This table holds calculated volume per atom and density for 11 crystals of space group P1. The method is PBE, and the program is VASP. The column with the mean atomic mass needs no calculation. The formula fixes it.

```
crystal,volume per atom (Å³),density (g/cm³),mean atomic mass (u)
ScInTeSe,29.42,5.17,91.59
W2C3,10.34,12.97,80.74
SnF,21.35,5.36,68.85
TaAlO3,11.16,7.62,51.19
Hf3H8,9.12,9.00,49.41
Zr2SiC2,15.75,4.95,46.91
K4Cl3,41.29,1.51,37.53
Ca4Si3N,23.12,2.32,32.32
TiSi16,18.84,2.58,29.25
VN2,7.69,5.68,26.32
Al8N7,11.30,3.08,20.93
```

Crystals with a larger volume per atom mostly have a lower density. ScInTeSe and TiSi16 go against this. ScInTeSe has the larger volume per atom, 29.42 Å³ to 18.84 Å³, while its density of 5.17 g/cm³ is higher than the 2.58 g/cm³ of TiSi16. Mean atomic mass: 91.59 u for ScInTeSe, 29.25 u for TiSi16. Density is this mass over the volume per atom, so although ScInTeSe has more volume per atom, its heavier atoms make it the denser of the two. The volume per atom ranges from 7.69 Å³ for VN2 up to 41.29 Å³ for K4Cl3.